The table below lists the outward shift of the neighbours and maximum shift of a host atom of 8 copper vacancies, calculated with PET-MAD-S 1.6 in UPET 0.3.1.

```
crystal,crystal structure,defect,mean outward shift of neighbours (Å),max. shift of a host atom (Å)
KCu4S3,P4/mmm,"Cu vacancy, cell of 31 atoms",-0.064,0.14
AlCu,C2/m,"Cu vacancy (site 1 of 3), cell of 29 atoms",-0.055,0.17
Cu,fcc,"Cu vacancy, cell of 26 atoms",-0.026,0.03
ZnCu,R-3m,"Cu vacancy, cell of 31 atoms",-0.018,0.05
AlNiCu,I4mm,"Cu vacancy, cell of 26 atoms",-0.016,0.09
NaCuSe,P4/nmm,"Cu vacancy, cell of 23 atoms",-0.005,0.16
InCu7O4,C2/m,"Cu vacancy (site 3 of 4), cell of 23 atoms",0.043,0.08
BaCuAs,P6_3/mmc,"Cu vacancy, cell of 23 atoms",0.070,0.09
```

The maximum shift of a host atom did not follow the outward shift of the neighbours in any clear way here.